Each row of the table is one of 9 crystals of space group C2/m that contain gallium. The columns give the density and Poisson's ratio. These are results of PBEsol calculations in the unnamed plane-wave code.

\begin{tabular}{lrr}
\hline
crystal & density (g/cm³) & Poisson's ratio \\
\hline
HfZn3AlGa2 & 7.3 & 0.25 \\
LaGa2Ag3O6 & 7.0 & 0.36 \\
GaInCu2O4 & 6.4 & 0.35 \\
Ga2HgSe2 & 6.3 & 0.28 \\
ScGa4In3O12 & 6.3 & 0.32 \\
Al2GaInCu4O8 & 5.8 & 0.33 \\
Sc5GaN6 & 4.8 & 0.22 \\
Li3AlGa2O6 & 4.6 & 0.24 \\
GaInS3 & 4.4 & 0.36 \\
\hline
\end{tabular}

Compare the density with the Poisson's ratio. No clear pattern appears.